Here are the mean nearest-neighbour distances of 19 crystals that contain oxygen, as obtained from PET-MAD-S 1.6 calculations with UPET 0.3.1. The mean atomic mass follows from the formula alone and was not computed.

| crystal | mean nearest-neighbour distance (Å) | mean atomic mass (u) |
|---|---|---|
| SiO2 (P1) | 1.61 | 20 |
| NaAlO2 (P4_12_12) | 1.89 | 20 |
| Si3GeO8 (C2/m) | 1.77 | 24 |
| Li4ZrS3O (Cmc2_1) | 2.15 | 26 |
| SiGe2SnO8 (P2/m) | 1.86 | 35 |
| VAlSn2O8 (I-4) | 1.83 | 37 |
| MgCdGeSnO6 (R3) | 1.97 | 42 |
| HfGe3O8 (Immm) | 1.90 | 44 |
| La2ScAlO6 (P4/mmm) | 2.07 | 45 |
| WSiO4 (Pnc2) | 1.80 | 46 |
| SnO2 (Pbcn) | 2.04 | 50 |
| Cd2GeSnO6 (R3) | 1.98 | 51 |
| Sr2SO (R-3m) | 2.74 | 56 |
| Ta3NbO10 (Pmm2) | 1.92 | 57 |
| ZnGaTlO4 (R3m) | 2.00 | 58 |
| Hf3Nb2O10 (I4/mmm) | 2.17 | 59 |
| ZrHf3O8 (I-42m) | 2.06 | 63 |
| Zr10Al6O (P-31m) | 2.64 | 64 |
| ZrNbPb2O6 (Fm-3m) | 2.19 | 69 |

- There is a tendency for the mean nearest-neighbour distance to be larger where the mean atomic mass is higher.
- An exception to this is Ta3NbO10 compared with Li4ZrS3O. Its mean atomic mass is higher (57 u against 26 u), and still its mean nearest-neighbour distance (1.92 Å) is smaller than that of Li4ZrS3O (2.15 Å).
- ZrHf3O8 and Sr2SO are another exception: ZrHf3O8 has the higher mean atomic mass (63 u against 56 u), yet its mean nearest-neighbour distance is smaller, at 2.06 Å compared with 2.74 Å for Sr2SO.
- Of all entries, Sr2SO has the largest mean nearest-neighbour distance (2.74 Å), while the mean nearest-neighbour distance of SiO2 is smallest (1.61 Å).